Outward shift of the neighbours and maximum shift of a host atom for point defects in crystals that contain aluminium

7 point defects in crystals that contain aluminium are listed below with their outward shift of the neighbours and maximum shift of a host atom. All values were calculated with MACE-MPA-0 in MACE.

```
crystal    crystal structure                                                       defect  mean outward shift of neighbours (Å)  max. shift of a host atom (Å)
YAl8Fe4               I4/mmm           Fe-on-Al antisite (14-fold site), cell of 26 atoms                                 -0.03                           0.05
AlAg                    R-3m                                 Ag vacancy, cell of 31 atoms                                 -0.05                           0.06
Al3NiCuPt             I4/mmm                          Al-on-Cu antisite, cell of 24 atoms                                  0.03                           0.08
ScAl3O6                   R3                    O vacancy (site 2 of 2), cell of 39 atoms                                  0.11                           0.16
NbAlO4                 I-4m2                          Nb-on-Al antisite, cell of 30 atoms                                  0.09                           0.18
AlIn2As3                P3m1  In-on-As antisite (next to 1 Al and 3 In), cell of 24 atoms                                  0.10                           0.19
CrAl3O6                   R3                   Al vacancy (site 1 of 3), cell of 39 atoms                                  0.15                           0.19
```

Of all entries, the Al vacancy in CrAl3O6 shows the largest outward shift of the neighbours (0.15 Å) and the Ag vacancy in AlAg the smallest outward shift of the neighbours (-0.05 Å). Where the maximum shift of a host atom is larger, the outward shift of the neighbours is usually larger too.

The Ag vacancy in AlAg has a larger maximum shift of a host atom than the Fe-on-Al antisite in YAl8Fe4 (0.06 Å against 0.05 Å). Its outward shift of the neighbours is nevertheless smaller: -0.05 Å against -0.03 Å. The 3 crystals that contain oxygen have a mean outward shift of the neighbours of 0.12 Å, the others one of 0.01 Å.